Each row holds one of 6 crystals that contain nickel. The columns give the c-axis product of resistivity and mean free path, mean nearest-neighbour distance, c-axis Drude plasma energy and degree of spin polarisation near the Fermi level, calculated with PBE in VASP.

| crystal | c-axis product of resistivity and mean free path (×10⁻¹⁶ Ω m²) | mean nearest-neighbour distance (Å) | c-axis Drude plasma energy (eV) | degree of spin polarisation (%) |
|---|---|---|---|---|
| AlCoNi2 (R3m) | 11.96 | 2.4662 | 4.5 | 50 |
| MnFe2Ni (P4mm) | 10.59 | 2.4348 | 4.2 | 15 |
| Ni3Cu (I4/mmm) | 8.96 | 2.5041 | 5.0 | 68 |
| NiCu (R-3m) | 9.23 | 2.5152 | 5.1 | 63 |
| CsNi2Se2 (I4/mmm) | 85.32 | 2.6482 | 1.4 | 16 |
| Al2CoNi (R3m) | 10.47 | 2.4654 | 5.1 | 47 |

- The largest value of the degree of spin polarisation near the Fermi level is 68 %, for Ni3Cu. The smallest is 15 %, for MnFe2Ni.
- The c-axis product of resistivity and mean free path and the degree of spin polarisation near the Fermi level tend to move in opposite directions. Where the c-axis product of resistivity and mean free path is larger, the degree of spin polarisation near the Fermi level is mostly lower.
- Against the trend, the degree of spin polarisation near the Fermi level of AlCoNi2 is higher than that of MnFe2Ni, at 50 % against 15 %. This holds although the c-axis product of resistivity and mean free path of AlCoNi2 is larger, at 11.96 ×10⁻¹⁶ Ω m² against 10.59 ×10⁻¹⁶ Ω m².